Calculations with tblite at the GFN1-xTB level have now been completed for 14 point defects in crystals that contain tin, and the table gives their distance to the site's neighbours and change in volume per atom.

```
crystal     crystal structure                                         defect  mean distance to neighbours (Å)  change in volume (%)
Si5Sn                    Imm2                                         10% Al                            2.478                 2.743
Si2Ge3Sn                I-4m2  25% Ga, +1% biaxial strain in the (001) plane                            2.533                 1.820
Si4Ge2SnC3                 Cm                                        11.1% B                            1.988                 1.112
Si2GeSn                  P3m1                                       12.5% Bi                            2.662                 0.482
Ge3Sn5                  P-43m                     As-doped, cell of 32 atoms                            2.674                 0.270
Ge7Sn                    Amm2                                       3.57% As                            2.575                 0.137
Si2Sn                    P3m1                     Sb-doped, cell of 36 atoms                            2.596                -0.495
Si4GeSn3                 P3m1                                       8.33% In                            2.629                -0.773
SiGe2Sn                    Pm                                       16.7% As                            2.531                -1.040
Ge4Sn                    Imm2                                       12.5% As                            2.460                -1.090
Si3Sn                    P2/m                                        16.7% P                            2.477                -2.321
Sn                    diamond                                       3.12% Al                            2.555                -2.365
SiGe6Sn                  P3m1                      B-doped, cell of 32 atoms                            2.267                -2.642
SiGe4Sn3                P-43m                                        12.5% P                            2.528                -9.783
```

As far as this table goes, knowing the distance to the site's neighbours says little about the change in volume per atom. Among these crystals, Si5Sn with 10% Al has the largest change in volume per atom (2.743 %) and SiGe4Sn3 with 12.5% P the smallest (-9.783 %).